Below are the elastic constant C44, elastic constant C11, elastic constant C33 and minimum optical phonon frequency of 9 crystals that contain arsenic. They were calculated with UPET, using PET-MAD-S 1.6.

| crystal | C44 (GPa) | C11 (GPa) | C33 (GPa) | min. optical phonon at Γ (cm⁻¹) |
|---|---|---|---|---|
| HfTl2As2S6 (P-3) | 9.92 | 76 | 32 | 35 |
| LuCdCuAs2 (P3m1) | 11.57 | 124 | 109 | 61 |
| In4SbAs2P (R3m) | 22.14 | 91 | 102 | 34 |
| AlGa2In3As6 (P3m1) | 26.45 | 104 | 131 | 31 |
| Al3Sb2As (P3m1) | 28.80 | 99 | 114 | 49 |
| Al5As4P (I-4m2) | 53.83 | 133 | 107 | 76 |
| Al3Ga3AsN5 (P3m1) | 76.76 | 256 | 333 | 66 |
| B4As2PN (R3m) | 122.97 | 259 | 452 | 125 |
| B3AsPN (P3m1) | 132.51 | 289 | 503 | 161 |

The highest elastic constant C44 was found for B3AsPN, at 132.51 GPa. The lowest elastic constant C44 belonged to HfTl2As2S6, at 9.92 GPa. Crystals with a higher elastic constant C11 mostly had a higher elastic constant C44 as well.

Against this tendency, the elastic constant C44 of LuCdCuAs2 (11.57 GPa) was lower than that of Al3Sb2As (28.80 GPa), even though its elastic constant C11 was higher (124 GPa against 99 GPa). Of the entries, 3 contain nitrogen. Their mean elastic constant C44 was 110.75 GPa, compared with 25.45 GPa for the others.